## Effective hole mass and band gap in crystals of three elements

Using revTPSS as implemented in VASP, the effective hole mass and band gap were computed for 17 crystals of three elements. The table summarizes these values. Before these calculations, the structures had been relaxed with r2SCAN. While the other quantities were calculated, the mean atomic mass is obtained simply from the formula.

<table>
<tr><th>crystal</th><th>structure</th><th>hole mass (mₑ)</th><th>band gap (eV)</th><th>mean atomic mass (u)</th></tr>
<tr><td>ZrSiO4</td><td>P321</td><td>1.51</td><td>5.0</td><td>30.6</td></tr>
<tr><td>Zr3HfO8</td><td>C2/m</td><td>1.91</td><td>3.7</td><td>48.3</td></tr>
<tr><td>SiGeO4</td><td>I4_1md</td><td>1.23</td><td>3.4</td><td>27.5</td></tr>
<tr><td>SnSiO4</td><td>P321</td><td>1.50</td><td>2.6</td><td>35.1</td></tr>
<tr><td>Na3SbO4</td><td>I-43m</td><td>2.20</td><td>2.4</td><td>31.8</td></tr>
<tr><td>AgNbO3</td><td>R-3</td><td>2.19</td><td>2.3</td><td>49.8</td></tr>
<tr><td>YNbO4</td><td>I-4m2</td><td>2.88</td><td>1.9</td><td>41.0</td></tr>
<tr><td>MgSnO2</td><td>Pmmn</td><td>0.71</td><td>1.7</td><td>43.8</td></tr>
<tr><td>YCrO3</td><td>Pnma</td><td>2.38</td><td>1.5</td><td>37.8</td></tr>
<tr><td>VAgO3</td><td>R-3</td><td>1.88</td><td>1.4</td><td>41.4</td></tr>
<tr><td>In4BrCl3</td><td>Cm</td><td>0.39</td><td>1.1</td><td>80.7</td></tr>
<tr><td>In4Br3Cl</td><td>Cm</td><td>0.37</td><td>1.1</td><td>91.8</td></tr>
<tr><td>HfSiC2</td><td>P3m1</td><td>0.63</td><td>0.8</td><td>57.6</td></tr>
<tr><td>RbAuCl3</td><td>C2/m</td><td>0.57</td><td>0.8</td><td>77.8</td></tr>
<tr><td>RbAuI3</td><td>C2/m</td><td>0.43</td><td>0.8</td><td>132.6</td></tr>
<tr><td>Na2Hf3Cl8</td><td>R3m</td><td>1.76</td><td>0.4</td><td>66.5</td></tr>
<tr><td>In3AsP2</td><td>Imm2</td><td>0.08</td><td>0.4</td><td>80.2</td></tr>
</table>

The values of effective hole mass span the interval between In3AsP2, at 0.08 mₑ, and YNbO4, at 2.88 mₑ. In general, the effective hole mass is smaller where the mean atomic mass is higher, with some exceptions. Not every pair follows this rule. With 49.8 u against 27.5 u, AgNbO3 has a higher mean atomic mass than SiGeO4, but its effective hole mass is larger: 2.19 mₑ compared with 1.23 mₑ.